Crystals that contain gold: longitudinal speed of sound, elastic constant C12, density and Fermi velocity

Below are the longitudinal speed of sound, elastic constant C12, density and Fermi velocity of 10 crystals that contain gold. The values come from PBEsol calculations done in the unnamed plane-wave code, not from measurement.

| crystal | structure | longitudinal speed of sound (km/s) | C12 (GPa) | density (g/cm³) | mean Fermi velocity (×10⁵ m/s) |
|---|---|---|---|---|---|
| InCuAu2 | P4/mmm | 3.478 | 107.5 | 14.324 | 11.8 |
| In2Au | CdI2 type | 2.632 | 38.6 | 10.512 | 11.2 |
| AgAuSn | R3m | 3.103 | 74.1 | 11.932 | 9.3 |
| AuSi | NiAs type | 3.788 | 116.4 | 10.598 | 8.6 |
| InAuPd2 | P4/mmm | 4.307 | 128.4 | 13.410 | 6.4 |
| AuPd2Sn | P3m1 | 3.423 | 113.2 | 12.598 | 5.2 |
| AuPt | P4/mmm | 3.692 | 171.4 | 20.390 | 5.1 |
| InAuTe2 | R3m | 3.003 | 53.0 | 7.195 | 4.5 |
| La2CuAu | P4/mmm | 3.138 | 55.4 | 9.186 | 4.1 |
| Ti3Au | Cu3Au type | 4.596 | 131.3 | 8.713 | 1.9 |

In most cases, the crystal with the higher longitudinal speed of sound also has the higher elastic constant C12. Against the tendency, the elastic constant C12 of InAuPd2 is lower than that of AuPt (128.4 GPa against 171.4 GPa), even though InAuPd2 has the higher longitudinal speed of sound (4.307 km/s against 3.692 km/s). The highest elastic constant C12 belongs to AuPt, at 171.4 GPa. The lowest belongs to In2Au, at 38.6 GPa.